# Crystals of space group Pnma: computed band gaps

For 10 crystals of space group Pnma, the band gaps were calculated with r2SCAN+SOC using the unnamed code. The values are given below. Structural relaxation was done separately with r2SCAN, and the relaxed structures were used as input. The mean atomic mass in the table is not a result of the calculations but follows directly from the formula.

```
crystal  band gap (eV)  mean atomic mass (u)
CuPSe            0.000                    58
LaLuSe3          2.117                   110
LaInSe3          1.185                    98
LaScSe3          1.541                    84
CaGaPt           0.000                   102
BaCaPb4          0.000                   168
MoAs             0.000                    85
ZrRuSi           0.000                    73
Ca3GeS           0.925                    45
LaYSe3           2.143                    93
```

In this set of crystals, band gap and mean atomic mass do not appear to be related in any clear way. Averaged over the 4 crystals that contain lanthanum, the band gap comes to 1.746 eV, while the other crystals give a mean of 0.154 eV.